### Calculated work function, mean nearest-neighbour distance and density of states near the Fermi level of films with (001) faces that contain aluminium

This table covers 11 films with (001) faces that contain aluminium. For each it gives work function, mean nearest-neighbour distance and density of states near the Fermi level, as calculated with PBEsol using Quantum ESPRESSO 7.5.

```
crystal        crystal structure                     film  work function (eV)  mean nearest-neighbour distance (Å)  DOS within 0.2 eV of the Fermi level (states/eV per atom)
AlCu2Ru2(001)                  –   7 Å, Cu at the surface                 4.8                                 2.56                                                      1.082
AlAs(001)              rock salt                   15.8 Å                 4.7                                 2.57                                                      0.447
Al2Ni(001)                     –  12 Å, Ni at the surface                 4.5                                 2.53                                                      0.567
Al2CoNi(001)                P2_1                   13.7 Å                 4.5                                 2.37                                                      0.686
AlMoB(001)                  Cmcm                    6.2 Å                 4.5                                 2.15                                                      0.670
AlCo2Ru2(001)                  –   7 Å, Co at the surface                 4.4                                 2.51                                                      1.558
Al(001)                        –  10 Å, Al at the surface                 4.3                                 2.83                                                      0.476
Al2Cu(001)                  P2/m                   19.7 Å                 4.3                                 2.60                                                      0.340
Al3Ag(001)                  C2/m                    4.8 Å                 4.3                                 2.62                                                      0.367
Ti4AlSi3(001)                  –  10 Å, Al at the surface                 4.3                                 2.48                                                      0.784
MnAl12(001)                 Im-3                    7.4 Å                 4.0                                 2.59                                                      0.416
```

Crystals with a higher density of states near the Fermi level mostly have a smaller mean nearest-neighbour distance. Not every pair fits. For AlCu2Ru2(001) the density of states near the Fermi level is 1.082 states/eV per atom, for AlMoB(001) it is 0.670 states/eV per atom, so AlCu2Ru2(001) has the higher density of states near the Fermi level. Its mean nearest-neighbour distance, 2.56 Å, is still larger than that of AlMoB(001), 2.15 Å. AlCo2Ru2(001) and Al2CoNi(001) break the tendency too. AlCo2Ru2(001) has the higher density of states near the Fermi level, 1.558 states/eV per atom against 0.686 states/eV per atom. Yet its mean nearest-neighbour distance is larger: 2.51 Å against 2.37 Å.